### Maximum gap near the Fermi level and maximum atomic spin moment of point defects in crystals that contain zirconium

GPAW 26.7.0 calculations with LDA give the maximum gap near the Fermi level and maximum atomic spin moment listed here for 8 point defects in crystals that contain zirconium. Before these calculations, each structure was relaxed with r2SCAN.

\begin{tabular}{lrrrr}
\hline
crystal & crystal structure & defect & max. gap near the Fermi level (eV) & max. spin moment of an atom (μB) \\
\hline
BaZrO3 & I4/mcm & 16.7\% N & 1.7 & 0.3 \\
ZrHfGe2O8 & I-4 & F interstitial, cell of 25 atoms & 3.4 & 0.2 \\
MgZrTiO5 & Amm2 & 10\% N & 1.7 & 0.3 \\
ZrTiPb2O6 & Pmm2 & 16.7\% F & 2.4 & 0.7 \\
Zr3TiO8 & I-42m & Bi-doped, cell of 24 atoms & 2.2 & 0.2 \\
Zr3Ge3N8 & C2 & Ga-doped, cell of 28 atoms & 1.6 & 0.1 \\
Sr2ZrTiO6 & I4/m & 16.7\% N & 1.5 & 0.3 \\
ZrO2 & Pca2\_1 & 12.5\% N & 2.2 & 0.3 \\
\hline
\end{tabular}

The maximum gap near the Fermi level is largest for the F interstitial in ZrHfGe2O8, at 3.4 eV, and smallest for Sr2ZrTiO6 with 16.7% N, at 1.5 eV. Sorting by the maximum gap near the Fermi level leaves the maximum atomic spin moment without a clear pattern.